## Point defects in crystals that contain hafnium: distance to the site's neighbours, density of states near the Fermi level and change in volume per atom

Distance to the site's neighbours, density of states near the Fermi level and change in volume per atom were calculated for 13 point defects in crystals that contain hafnium with r2SCAN in the unnamed code and are collected below.

<table>
<tr><th>crystal</th><th>crystal structure</th><th>defect</th><th>mean distance to neighbours (Å)</th><th>DOS within 0.4 eV of the Fermi level (states/eV per atom)</th><th>change in volume (%)</th></tr>
<tr><td>HfC</td><td>rock salt</td><td>3.7% F</td><td>2.4583</td><td>0.15</td><td>0.42</td></tr>
<tr><td>CaMgHf2P4</td><td>P4/mmm</td><td>In-doped, cell of 64 atoms</td><td>2.7014</td><td>0.21</td><td>0.38</td></tr>
<tr><td>HfTa2C3</td><td>Immm</td><td>O-doped, cell of 30 atoms</td><td>2.3576</td><td>0.26</td><td>0.16</td></tr>
<tr><td>Zr4HfC2N3</td><td>R3m</td><td>Cl-doped, cell of 30 atoms</td><td>2.5980</td><td>0.27</td><td>2.99</td></tr>
<tr><td>Hf2Ta3Nb3C8</td><td>Cm</td><td>12.5% O</td><td>2.3564</td><td>0.28</td><td>0.01</td></tr>
<tr><td>Zr2Hf3N5</td><td>R-3m</td><td>6.67% O</td><td>2.3580</td><td>0.32</td><td>0.08</td></tr>
<tr><td>HfTi2CN2</td><td>Imm2</td><td>Mo-doped, cell of 30 atoms</td><td>2.2324</td><td>0.33</td><td>0.24</td></tr>
<tr><td>Hf4TiN5</td><td>I4/mmm</td><td>Zr-doped, cell of 50 atoms</td><td>2.2671</td><td>0.33</td><td>0.18</td></tr>
<tr><td>Zr2HfTi3N6</td><td>Cm</td><td>4.17% S</td><td>2.4237</td><td>0.38</td><td>2.31</td></tr>
<tr><td>Hf3O</td><td>R-3c</td><td>F-doped, cell of 32 atoms</td><td>2.3257</td><td>0.42</td><td>0.61</td></tr>
<tr><td>Hf8CN4</td><td>R-3m</td><td>W-doped, cell of 52 atoms</td><td>2.2191</td><td>0.42</td><td>-0.70</td></tr>
<tr><td>HfTi3N4</td><td>Cmmm</td><td>16.7% Pb</td><td>2.3360</td><td>0.48</td><td>10.19</td></tr>
<tr><td>HfNi2</td><td>cubic Laves</td><td>Ti-doped, cell of 24 atoms</td><td>2.8408</td><td>0.74</td><td>-1.13</td></tr>
</table>

The table gives no clear link between density of states near the Fermi level and change in volume per atom. Range of change in volume per atom: from -1.13 % for Ti-doped HfNi2 to 10.19 % for HfTi3N4 with 16.7% Pb. Mean change in volume per atom: 3.23 % for the 4 crystals that contain titanium, 0.31 % for the others.